## Effective hole mass and effective electron mass for a set of crystals of space group P3m1

For 6 crystals of space group P3m1, the table gives effective hole mass and effective electron mass. The values come from r2SCAN calculations run in GPAW. Geometries come from a prior relaxation with PBE+D3(BJ). Mean atomic masses come straight from the formulas, not from the calculations.

```
crystal	hole mass (mₑ)	electron mass (mₑ)	mean atomic mass (u)
Mo2TeSe3	1.1	0.53	93
Al3Ga5S8	0.7	0.69	43
Mg2IBr3	0.6	0.30	69
Al3Ga5Se8	0.4	0.53	66
Al3Ga5Te8	0.3	0.32	91
Ga2TeSe	0.2	0.12	87
```

Crystals with a larger effective hole mass mostly have a larger effective electron mass as well. The trend does not hold for Mo2TeSe3 and Al3Ga5S8. Although the effective hole mass of Mo2TeSe3 is larger (1.1 mₑ versus 0.7 mₑ), its effective electron mass is smaller (0.53 mₑ versus 0.69 mₑ). The series Al3Ga5S8 0.69 mₑ, Al3Ga5Se8 0.53 mₑ, Al3Ga5Te8 0.32 mₑ replaces one element by the next one down its group. The effective electron mass drops at each step.